Crystals of space group P6_3/mmc, computed minimum direct gaps

For 7 crystals of space group P6_3/mmc, the minimum direct gaps were calculated with r2SCAN using the unnamed code. The results are collected in the following table. Prior to these calculations, all structures had been relaxed using PBE. The column for mean atomic mass requires no calculation of the kind described above. It is determined by the formula.

```
crystal    mean atomic mass (u)  minimum direct gap (eV)
BaHfS3                    82.40                    0.477
BaSnS3                    70.44                    0.841
CoAgO2                    49.70                    1.246
Zn4GaInO7                 42.93                    1.409
BaTiO3                    46.64                    2.190
LaAgO2                    69.69                    3.302
RbScO2                    40.61                    4.405
```

- The largest minimum direct gap in the table belongs to RbScO2, at 4.405 eV. The smallest belongs to BaHfS3, at 0.477 eV.
- A higher mean atomic mass generally goes together with a smaller minimum direct gap in this table.
- Comparing LaAgO2 with Zn4GaInO7 gives a counterexample. The mean atomic mass is higher for LaAgO2 (69.69 u against 42.93 u), while the minimum direct gap is larger (3.302 eV against 1.409 eV).